Crystals of space group C2 that contain selenium: formation energy and effective hole mass

Table contents: formation energy and effective hole mass of 11 crystals of space group C2 that contain selenium, from PBEsol calculations performed with GPAW.

```
crystal,formation energy (eV/atom),hole mass (mₑ)
AlGa3Ag4Te4Se4,-0.3353,0.1
AlGaCu2Te2Se2,-0.3809,0.2
AlIn3Hg2Se8,-0.5025,0.2
Al3GaAg4Te4Se4,-0.3886,0.2
Zn6Te4SeS,-0.4868,0.2
MgHgSnSe2S2,-0.5686,0.4
MgGa2Se2S2,-0.8367,0.5
Al2In2Se3S3,-0.7191,0.6
HfSnSe2S2,-0.6528,0.8
HfTiSe2S2,-0.9892,0.9
ZrHfTeSeS2,-0.9348,1.3
```

Among the listed crystals, effective hole mass is largest for ZrHfTeSeS2 (1.3 mₑ) and smallest for AlGa3Ag4Te4Se4 (0.1 mₑ). In most cases the formation energy is lower where the effective hole mass is larger. For HfSnSe2S2 and MgGa2Se2S2 the trend does not hold: HfSnSe2S2 has the larger effective hole mass (0.8 mₑ, 0.5 mₑ for MgGa2Se2S2), and its formation energy of -0.6528 eV/atom is higher than the -0.8367 eV/atom of MgGa2Se2S2. The 3 crystals that contain hafnium have a mean effective hole mass of 1.0 mₑ, against 0.3 mₑ for the remainder.